Calculations with PBE in VASP 6.6.1 give the density and lattice parameter a of the 12 crystals of the Cu3Au type that contain boron listed in the table below. Unlike the other columns, the mean atomic mass is not calculated but follows from the formula alone.

```
crystal  mean atomic mass (u)  density (g/cm³)  a (Å)
NbB3                       31                6   3.31
HfB3                       53                9   3.40
Hf3B                      137               13   4.12
BP3                        26                3   3.70
BBi3                      159               10   4.80
BO3                        15                3   3.18
B3C                        11                3   2.91
Y3B                        69                5   4.52
Ag3B                       84                9   3.95
B3Bi                       60                7   3.84
B3P                        16                3   3.13
RuB3                       33                7   3.19
```

The lattice parameter a spans a range from 2.91 Å for B3C up to 4.80 Å for BBi3. The mean atomic mass tends to follow the lattice parameter a. Crystals whose lattice parameter a is larger mostly show a higher mean atomic mass, though not in every case. One departure from the rule is found in BP3, whose lattice parameter a of 3.70 Å is larger than the 3.19 Å of RuB3, while its mean atomic mass of 26 u is lower than the 33 u of RuB3.